## Computed bulk modulus and maximum zone-centre phonon frequency without LO shift of crystals that contain scandium

We calculate the bulk modulus and maximum zone-centre phonon frequency without LO shift of 21 crystals that contain scandium with MACE-MPA-0 in MACE 0.3.16 and collect the values in the table below. The formula alone fixes the mean atomic mass, so it is not a calculated result.

```
crystal,bulk modulus (GPa),"max. phonon at Γ, no LO shift (cm⁻¹)",mean atomic mass (u)
ScNbPt2 (Amm2),154,185.3,132
ScTiPt2 (Amm2),147,217.9,121
ScInSe3 (P6_3/mmc),53,287.2,79
ScP (rock salt),102,301.0,38
Sc6Al2O (Fm-3m),71,399.0,38
Sc6Ga2O (Fm-3m),78,407.7,47
YSc2InN4 (I-4m2),182,491.5,44
YSc2N3 (Immm),188,540.7,37
Y2ScInN4 (R-3m),167,550.4,49
LuScO3 (R3m),153,566.1,54
Y3Sc2GaN6 (C2/m),171,580.2,43
Sc2AlN3 (Immm),219,601.9,26
Sc2SnPbO6 (Pmn2_1),140,606.3,51
Sc2NbO5 (Cmc2_1),147,609.7,33
ScGa3In2N6 (P31m),113,641.5,47
Sc3AlInN5 (R3m),200,647.4,35
ScIn3Cu4O8 (P2/m),112,659.4,48
ScTiIr6B (F-43m),283,677.9,140
LuScZr2O7 (Imma),164,768.7,47
Y2ScTaO7 (Cmmm),152,789.8,47
ScNbBr2N2 (P-6m2),61,944.6,54
```

ScNbPt2 shows the lowest maximum zone-centre phonon frequency without LO shift, 185.3 cm⁻¹, and ScNbBr2N2 the highest, 944.6 cm⁻¹. The table reveals no clear link between the maximum zone-centre phonon frequency without LO shift and the bulk modulus. Whether every one of these crystals can be made remains open, since calculations of this kind do not show it. Some exist only on paper.